## Table of surface energy and band gap for films with (110) faces

The table lists surface energy and band gap for 9 films with (110) faces, calculated with vdW-DF-C09 in SIESTA.

| crystal | crystal structure | film | surface energy (J/m²) | band gap (eV) |
|---|---|---|---|---|
| KH(110) | rock salt | 15.9 Å | 0.44 | 2.7 |
| CdTe(110) | zinc blende | 4.7 Å | 0.38 | 2.1 |
| GaAs(110) | zinc blende | 4.0 Å | 0.68 | 1.6 |
| GaAgSe2(110) | I-42d | 8.4 Å | 0.46 | 1.4 |
| MgZnO2(110) | P4/mmm | 6.4 Å | 1.24 | 1.4 |
| InSb(110) | zinc blende | 6.9 Å | 0.56 | 0.2 |
| InNi2Sn(110) | Heusler | 6.7 Å | 1.12 | 0.0 |
| V(110) | bcc | 12.6 Å | 3.05 | 0.0 |
| MoSi2(110) | I4/mmm | 13.5 Å | 2.71 | 0.0 |

Where the surface energy is higher, the band gap is usually smaller. The trend breaks for GaAs(110) and GaAgSe2(110). Although the surface energy of GaAs(110) is higher, at 0.68 J/m² against 0.46 J/m², its band gap of 1.6 eV is larger than the 1.4 eV of GaAgSe2(110).